## Computed values of electron affinity, minimum direct gap and ionisation energy for single layers that contain sulfur

For 16 single layers that contain sulfur, the electron affinity, minimum direct gap and ionisation energy were computed at the LDA level with SIESTA 5.4.2. The results are collected in the table. Structural relaxation was carried out in advance with PBE+D3(BJ).

| crystal | electron affinity (eV) | minimum direct gap (eV) | ionisation energy (eV) |
|---|---|---|---|
| Al2SeS | 4.02 | 2.6 | 6.0 |
| InS | 4.76 | 1.9 | 6.5 |
| Pd3P2S8 | 4.64 | 1.8 | 6.4 |
| Mo3Se2S4 | 4.21 | 1.7 | 5.9 |
| NbS2Cl2 | 4.24 | 1.6 | 5.8 |
| ZrS2 | 5.50 | 1.5 | 6.4 |
| NbSeSBr2 | 3.88 | 1.5 | 5.3 |
| Re3S4Cl | 5.49 | 1.5 | 6.9 |
| Zr2HfTiS8 | 5.69 | 1.0 | 6.4 |
| ZrHf4S10 | 5.42 | 1.0 | 6.4 |
| ZrSnSe3S | 5.49 | 1.0 | 6.2 |
| Bi2S2O | 4.40 | 0.9 | 5.3 |
| ZrHfSeS5 | 5.07 | 0.9 | 5.8 |
| Hf2TiSnS8 | 5.88 | 0.8 | 6.4 |
| GeSn3Se7S | 5.67 | 0.5 | 6.1 |
| Ta2S5 | 5.89 | 0.2 | 6.1 |

Among the crystals listed, Al2SeS has the largest minimum direct gap, at 2.6 eV, and Ta2S5 the smallest, at 0.2 eV. Crystals with a larger minimum direct gap tend to have a smaller electron affinity. An exception is formed by ZrS2 and Bi2S2O: the minimum direct gap of ZrS2 (1.5 eV) is larger than that of Bi2S2O (0.9 eV), yet its electron affinity (5.50 eV) is larger than that of Bi2S2O (4.40 eV). InS and NbSeSBr2 also depart from the tendency. Although a larger minimum direct gap is found for InS (1.9 eV against 1.5 eV), its electron affinity is larger, with 4.76 eV against 3.88 eV for NbSeSBr2. The 3 crystals that contain tin have a mean minimum direct gap of 0.8 eV, the others one of 1.4 eV.